Oxygen interstitials: calculated defect formation energy and gap between filled and empty levels

The defect formation energy and gap between filled and empty levels in this table belong to 9 oxygen interstitials and result from calculations with PBEsol in Quantum ESPRESSO.

```
crystal,crystal structure,defect,defect formation energy (eV),gap between filled and empty levels (eV)
ScTaPb2O6,Amm2,"O interstitial, cell of 31 atoms",0.8,2.57
TiO2,I4_1/amd,"O interstitial, cell of 31 atoms",1.1,2.38
ZrHfO4,Cmmm,"O interstitial, cell of 25 atoms",1.2,3.62
LiNbZnO4,P4_122,"O interstitial, cell of 29 atoms",1.4,2.31
Zr2HfTiO8,I-42m,"O interstitial, cell of 25 atoms",1.7,3.13
MgGeO3,R32,"O interstitial, cell of 41 atoms",2.1,2.96
TiSi3O8,P2/m,"O interstitial, cell of 49 atoms",2.8,1.22
NiCO3,R-3c,"O interstitial, cell of 41 atoms",3.4,0.32
SiO2,P4_2/mnm,"O interstitial, cell of 25 atoms",9.6,5.28
```

If you sort by gap between filled and empty levels, the defect formation energies come out with no clear pattern. The gap between filled and empty levels is largest for the O interstitial in SiO2, at 5.28 eV, and smallest for the O interstitial in NiCO3, at 0.32 eV.